Calculated bulk modulus, longitudinal speed of sound and volume per atom of crystals that contain tellurium

For 9 crystals that contain tellurium, the table gives bulk modulus, longitudinal speed of sound and volume per atom. The values come from PET-OMat-S+D3(BJ) calculations that I run in UPET 0.3.1. The mean atomic mass is not a calculated result. It follows from the formula alone.

| crystal | structure | bulk modulus (GPa) | mean atomic mass (u) | longitudinal speed of sound (km/s) | volume per atom (Å³) |
|---|---|---|---|---|---|
| Zn2TeSe | Pm | 54 | 84.33 | 4.0 | 25.3 |
| CdCu2SiTe4 | Ama2 | 54 | 97.25 | 3.7 | 27.4 |
| Cd8TeSe6S | F-43m | 49 | 95.80 | 3.5 | 29.0 |
| Cd3Te2Se | P3m1 | 42 | 111.90 | 3.2 | 32.6 |
| HgTe | wurtzite | 41 | 164.09 | 2.7 | 35.2 |
| In2GeTe | I-42d | 41 | 107.47 | 3.5 | 32.9 |
| MgCd2Te3 | I-4m2 | 38 | 105.32 | 3.2 | 34.1 |
| Cd2HgTe3 | I-4m2 | 38 | 134.70 | 2.8 | 34.9 |
| Ga2Te5 | I4/m | 24 | 111.06 | 2.9 | 30.3 |

Of the crystals in the table, 3 contain selenium. Their mean bulk modulus is 48 GPa, against 39 GPa for the others. On the whole, the longitudinal speed of sound rises with the bulk modulus: where the bulk modulus is higher, the longitudinal speed of sound tends to be higher too. Against this tendency, HgTe has a higher bulk modulus than MgCd2Te3 (41 GPa against 38 GPa) and yet a lower longitudinal speed of sound (2.7 km/s against 3.2 km/s).